## Point defects in crystals that contain zinc: maximum shift of a host atom, defect formation energy, gap between filled and empty levels and outward shift of the neighbours

The table covers 7 point defects in crystals that contain zinc. Their maximum shift of a host atom, defect formation energy, gap between filled and empty levels and outward shift of the neighbours were not measured but calculated, using LDA as implemented in SIESTA.

```
crystal,crystal structure,defect,max. shift of a host atom (Å),defect formation energy (eV),gap between filled and empty levels (eV),mean outward shift of neighbours (Å)
MgZnF4,Cmmm,"Zn vacancy, −2% biaxial strain in the (001) plane, cell of 23 atoms",0.1,9.434,0.000,0.1
MgZn2O3,Cmc2_1,"O vacancy (site 3 of 3), cell of 23 atoms",0.2,4.715,2.022,-0.2
Zn4SeS3,P3m1,"S vacancy (site 1 of 3), cell of 31 atoms",0.7,4.703,1.068,-0.3
ZnSe,wurtzite,"Zn vacancy, +2% biaxial strain in the (0001) plane, cell of 35 atoms",0.2,2.294,0.000,-0.1
MgZnCdTe3,P3m1,"Zn-on-Mg antisite, cell of 24 atoms",0.1,1.250,1.024,-0.1
ZnCd3Se4,P-43m,"Zn-on-Cd antisite, cell of 32 atoms",0.1,-0.059,0.696,-0.1
ZnBeSe2,P3m1,"Be-on-Zn antisite, cell of 36 atoms",0.2,-0.458,2.493,-0.2
```

In most pairs of crystals, the one with the larger outward shift of the neighbours had the smaller gap between filled and empty levels. An example that did not follow was the Be-on-Zn antisite in ZnBeSe2 against the S vacancy in Zn4SeS3. The outward shift of the neighbours was -0.2 Å for the Be-on-Zn antisite in ZnBeSe2 and -0.3 Å for the S vacancy in Zn4SeS3, yet the gap between filled and empty levels of the Be-on-Zn antisite in ZnBeSe2 (2.493 eV) was larger than that of the S vacancy in Zn4SeS3 (1.068 eV). Each defect was neutral, and its energy was referenced to the pure elements with which atoms were exchanged.